## Computed volume per atom, density and minimum optical phonon frequency of crystals that contain titanium

I ran PET-OMat-S calculations in UPET for 11 crystals that contain titanium, and the table gives their volume per atom, density and minimum optical phonon frequency. Unlike the other columns, the mean atomic mass follows from the formula alone and needs no calculation.

\begin{tabular}{lrrrr}
\hline
crystal & mean atomic mass (u) & volume per atom (Å³) & density (g/cm³) & min. optical phonon at Γ (cm⁻¹) \\
\hline
TiRh2W (P4/mmm) & 109.38 & 14.913 & 12.179 & 104.2 \\
TiVC2 (P-6m2) & 30.71 & 11.383 & 4.480 & 297.6 \\
TiNb6N7 (R-3m) & 50.24 & 10.839 & 7.697 & 68.7 \\
TiCoNiSi6 (P3m1) & 37.11 & 14.218 & 4.334 & 113.0 \\
TiAlCoMo (F-43m) & 57.43 & 14.325 & 6.658 & 108.0 \\
HfTiSi4 (Amm2) & 56.45 & 15.406 & 6.084 & 141.8 \\
TiMoSi2 (Pmn2\_1) & 50.00 & 14.516 & 5.719 & 166.0 \\
Sr2Ti2Sb2OF2 (I4/mmm) & 63.17 & 20.236 & 5.183 & 67.6 \\
TiAlAs (Fdd2) & 49.92 & 15.995 & 5.183 & 114.2 \\
Hf2Ti4C5 (R-3m) & 55.32 & 12.658 & 7.257 & 91.4 \\
TiCuMo (P4/nmm) & 69.12 & 14.663 & 7.828 & 112.4 \\
\hline
\end{tabular}

At the top of the density range is TiRh2W with 12.179 g/cm³, and at the bottom is TiCoNiSi6 with 4.334 g/cm³. Crystals with a higher density mostly have a higher mean atomic mass as well. Against this trend, TiNb6N7 has a mean atomic mass of 50.24 u, which is lower than the 63.17 u of Sr2Ti2Sb2OF2, although its density of 7.697 g/cm³ is higher than the 5.183 g/cm³ of Sr2Ti2Sb2OF2. Although the atoms of Sr2Ti2Sb2OF2 are heavier, it is less dense than TiNb6N7. The reason is the volume per atom: 20.236 Å³ for Sr2Ti2Sb2OF2 against 10.839 Å³ for TiNb6N7. Not all of these crystals are known to be makeable, and some exist only on paper. Calculations like these do not settle that.